### Minimum direct gap and mean nearest-neighbour distance in a set of films that contain selenium

We calculated the minimum direct gap and mean nearest-neighbour distance of 16 films that contain selenium with PBEsol, using the unnamed plane-wave code. The results are summarized in the table.

| crystal | crystal structure | film | minimum direct gap (eV) | mean nearest-neighbour distance (Å) |
|---|---|---|---|---|
| Ag2SeO4(001) | Fddd | 6.3 Å | 0.99 | 1.8563 |
| Ti3Se2O4(001) | – | 7 Å, Se at the surface | 0.62 | 2.0346 |
| Zn4SeS3(11-20) | P3m1 | 5.7 Å | 2.66 | 2.2805 |
| ZnSe(11-20) | R3m | 6.0 Å | 2.16 | 2.3849 |
| Zn4CdTeSe4(010) | Imm2 | 4.1 Å | 1.54 | 2.4104 |
| ZnHgSe2(100) | Pna2_1 | 7.2 Å | 1.06 | 2.4344 |
| Zn3Hg2Se5(100) | Imm2 | 8.2 Å | 1.19 | 2.4392 |
| Zn4TeSe2S(100) | I-42m | 5.7 Å | 2.09 | 2.4457 |
| Cd3SeS2(100) | Imm2 | 4.2 Å | 2.02 | 2.4653 |
| ZnInAsSe(11-20) | R3m | 16.7 Å | 0.79 | 2.4733 |
| Mg2Cd2HgTeSe4(100) | C2 | 4.8 Å | 1.34 | 2.5275 |
| Zn4CdTe4Se(100) | Imm2 | 6.4 Å | 1.72 | 2.5351 |
| Cd2SeS(110) | P4/mmm | 5.5 Å | 1.58 | 2.6495 |
| ZnCd4Te4Se(100) | I-4m2 | 6.7 Å | 1.29 | 2.6736 |
| Ge2SnTe2Se(010) | Cm | 10.4 Å | 0.59 | 2.6910 |
| BaSe(110) | rock salt | 11.6 Å | 1.44 | 3.1810 |

Knowing the minimum direct gap of a crystal here says little about its mean nearest-neighbour distance. The largest minimum direct gap in the table belongs to Zn4SeS3(11-20), at 2.66 eV, and the smallest to Ge2SnTe2Se(010), at 0.59 eV.